Calculated effective electron mass and minimum direct gap for crystals of space group R3m

This table holds the effective electron mass and minimum direct gap of 7 crystals of space group R3m, calculated with SCAN in VASP.

\begin{tabular}{lrr}
\hline
crystal & electron mass (mₑ) & minimum direct gap (eV) \\
\hline
InBN2 & 0.185 & 1.13 \\
Al4InP5 & 0.343 & 2.47 \\
AlBN2 & 0.417 & 4.59 \\
GaBN2 & 0.433 & 3.71 \\
CdPbS2 & 0.725 & 1.57 \\
BaTiO3 & 1.141 & 3.03 \\
Ti4NiPt3Ge4 & 2.289 & 1.36 \\
\hline
\end{tabular}

The minimum direct gap ranges from 1.13 eV for InBN2 to 4.59 eV for AlBN2. In this set, knowing the effective electron mass of a crystal tells me little about its minimum direct gap. I find a steady decrease in minimum direct gap when one element moves down its group: AlBN2 4.59 eV, GaBN2 3.71 eV, InBN2 1.13 eV.